# Calculated effective electron mass, effective hole mass and minimum direct gap across crystals that contain aluminium

Using PBE in SIESTA, we calculated the effective electron mass, effective hole mass and minimum direct gap of 8 crystals that contain aluminium, and the results are listed below. Before these calculations, the crystal structures were relaxed with PBEsol. Mean atomic mass needs no calculation of the crystal. It is fixed by the formula.

| crystal | structure | mean atomic mass (u) | electron mass (mₑ) | hole mass (mₑ) | minimum direct gap (eV) |
|---|---|---|---|---|---|
| AlGa3In2N6 | P31m | 46 | 0.1 | 0.40 | 1.370 |
| AlTlF4 | I4/mcm | 51 | 0.5 | 1.33 | 4.227 |
| Zn2Al2CdO6 | R3m | 36 | 0.3 | 1.18 | 0.688 |
| Sc3Al2InN6 | P3m1 | 32 | 0.4 | 0.54 | 1.388 |
| ScAlInN3 | P3m1 | 38 | 0.5 | 0.70 | 2.284 |
| LiLu4AlSe8 | F-43m | 98 | 0.3 | 0.38 | 0.599 |
| YScAl2O6 | R32 | 28 | 3.0 | 0.93 | 4.094 |
| Zn3Al2O6 | R3m | 31 | 0.3 | 1.34 | 1.856 |

A larger minimum direct gap mostly comes with a larger effective electron mass in this table, though not in every case. Counterexample: AlGa3In2N6, minimum direct gap 1.370 eV, effective electron mass 0.1 mₑ, against LiLu4AlSe8, minimum direct gap 0.599 eV, effective electron mass 0.3 mₑ. The minimum direct gap is larger for AlGa3In2N6, the effective electron mass smaller. The 3 crystals that contain scandium have a mean effective electron mass of 1.3 mₑ. The rest average 0.3 mₑ. At the top end of the effective electron mass range sits YScAl2O6 with 3.0 mₑ, and at the bottom end sits AlGa3In2N6 with 0.1 mₑ.